**A table of films with (100) faces with their density of states near the Fermi level and work function**

The following table holds 16 films with (100) faces. For each of them the density of states near the Fermi level and work function were calculated with r2SCAN, and the program used was VASP. The atomic positions and cell shapes come from an earlier relaxation with PBE.

```
crystal         crystal structure   film  DOS within 0.2 eV of the Fermi level (states/eV per atom)  work function (eV)
TiNi(100)                    Cmcm  8.4 Å                                                      0.835                3.11
Nb4CN2(100)                I4/mmm  6.6 Å                                                      0.542                3.38
BaPd2As2(100)              I4/mmm  4.5 Å                                                      0.511                3.39
CaTiBePb2(100)             P4/nmm  4.5 Å                                                      0.591                3.80
CsO2(100)                  I4/mmm  6.7 Å                                                      2.341                3.88
ZrGa3(100)                 I4/mmm  3.9 Å                                                      0.631                3.96
PdBi2(100)                 I4/mmm  5.0 Å                                                      0.526                4.00
CaPd2Ge2(100)              I4/mmm  4.4 Å                                                      0.697                4.07
SrCu2Sb2(100)              P4/nmm  9.2 Å                                                      0.402                4.11
LaRhGe3(100)                 I4mm  4.5 Å                                                      0.715                4.31
TiPtSiGe(100)              Pmn2_1  5.5 Å                                                      0.714                4.44
NiGe(100)                    Pnma  5.4 Å                                                      0.622                4.60
VWN2(100)                    Imm2  7.1 Å                                                      0.505                4.65
AuPd(100)                  P4/nmm  4.3 Å                                                      0.979                4.95
CoNiSi4(100)                 Pmmn  7.6 Å                                                      0.390                5.09
CuSe2(100)                   Pnnm  5.1 Å                                                      0.600                5.27
```

The density of states near the Fermi level is highest for CsO2(100), at 2.341 states/eV per atom, and lowest for CoNiSi4(100), at 0.390 states/eV per atom. In this table, the density of states near the Fermi level and the work function show no clear relation to each other. The density of states near the Fermi level hardly differs between CaTiBePb2(100) (0.591 states/eV per atom) and CuSe2(100) (0.600 states/eV per atom). Their work functions, however, are quite different, 3.80 eV against 5.27 eV.